Crystals that contain indium: calculated band gaps

For 8 crystals that contain indium, the table gives the band gaps as we calculate them with PBEsol, using VASP. A relaxation with PBE provides the crystal structures for these calculations. We take the mean atomic mass from the formula, not from the calculations.

```
crystal        structure  band gap (eV)  mean atomic mass (u)
ZrInNiAu            P4mm            0.0                   115
In4Co3Ni3AgPd         Pm            0.0                    86
AlGa3InP5           Imm2            1.3                    51
ZnAlInO4             R3m            1.7                    39
Sc4InN5             Immm            0.5                    36
YIn2N3              Immm            0.3                    60
In4Ni6AgPd          Pmm2            0.0                    85
GaIn2AsP2           P4mm            0.0                    73
```

The mean band gap comes to 0.0 eV for the 3 crystals that contain nickel and to 0.8 eV for the others. As a tendency, the table pairs a higher mean atomic mass with a smaller band gap. AlGa3InP5 and Sc4InN5 go against this tendency: AlGa3InP5 has the higher mean atomic mass (51 u against 36 u), yet its band gap is larger, 1.3 eV against 0.5 eV.